# Crystals that contain platinum, calculated densities of states near the Fermi level

The table lists densities of states near the Fermi level for 16 crystals that contain platinum, calculated with LDA in Quantum ESPRESSO 7.5. Before the calculations, each structure was relaxed with PBEsol. Mean atomic masses follow from the chemical formulas and are not results of the calculations.

\begin{tabular}{lrr}
\hline
crystal & DOS within 0.2 eV of the Fermi level (states/eV per atom) & mean atomic mass (u) \\
\hline
Nb2Co3Pt3 (P-4m2) & 0.62 & 118 \\
Au3Pt (Cu3Au type) & 0.47 & 196 \\
NbPt2 (Immm) & 0.53 & 161 \\
PdPt3 (R-3m) & 1.80 & 173 \\
Fe3NiPt2 (P4/mmm) & 1.03 & 103 \\
Co2NiPt4Ir (P4/mmm) & 1.57 & 144 \\
Ni3Pt (Cu3Au type) & 1.65 & 93 \\
Ni3PtSi4 (Pm) & 0.29 & 60 \\
Co3Pt2 (P-3m1) & 2.72 & 113 \\
La2GaPt2As (Imm2) & 0.49 & 135 \\
Ni2PtIrSi4 (Pm) & 0.27 & 77 \\
Ni2PtRuSi4 (Pm) & 0.33 & 66 \\
MnPt2Sb (Heusler) & 0.60 & 142 \\
LiPtF6 (R-3) & 0.96 & 40 \\
MnNi2Pt (R-3m) & 1.61 & 92 \\
NiPtGe (I-4m2) & 0.31 & 109 \\
\hline
\end{tabular}

The density of states near the Fermi level ranges from 0.27 states/eV per atom for Ni2PtIrSi4 to 2.72 states/eV per atom for Co3Pt2. No clear link between the mean atomic mass and the density of states near the Fermi level appears here. Of the crystals listed, 3 contain cobalt. Their mean density of states near the Fermi level is 1.64 states/eV per atom, compared with 0.80 states/eV per atom for the others.